**Calculated maximum atomic spin moment and maximum gap near the Fermi level of point defects in crystals that contain sulfur**

Calculations with Quantum ESPRESSO at the PBE level have now been completed for 10 point defects in crystals that contain sulfur, and the table gives their maximum atomic spin moment and maximum gap near the Fermi level.

| crystal | crystal structure | defect | max. spin moment of an atom (μB) | max. gap near the Fermi level (eV) |
|---|---|---|---|---|
| MnS | R-3m | Cd-doped, cell of 28 atoms | 4.109 | 0.818 |
| CdS | wurtzite | Mn-doped, cell of 36 atoms | 4.092 | 0.821 |
| LiCrSeS | R3m | Li interstitial, cell of 29 atoms | 2.883 | 0.813 |
| GaInS3 | Cm | 25% Ti | 0.580 | 0.758 |
| Li2S | Immm | P-doped, +3.6% biaxial strain in the (110) plane, cell of 24 atoms | 0.386 | 2.188 |
| Na6Sn2S7 | C2/c | Nb-doped, cell of 30 atoms | 0.346 | 1.972 |
| Mg2SeS | P3m1 | P-doped, cell of 36 atoms | 0.336 | 2.215 |
| SnPS3 | – | Ga-doped, sheet, cell of 30 atoms | 0.253 | 0.725 |
| Li5CuSO2 | P4/mmm | S-on-Cu antisite, cell of 36 atoms | 0.221 | 2.461 |
| S | P3_221 | I-doped, cell of 27 atoms | 0.150 | 0.704 |

Among these crystals, Cd-doped MnS has the largest maximum atomic spin moment (4.109 μB) and I-doped S the smallest (0.150 μB). Across these crystals, maximum gap near the Fermi level does not follow maximum atomic spin moment in any obvious way.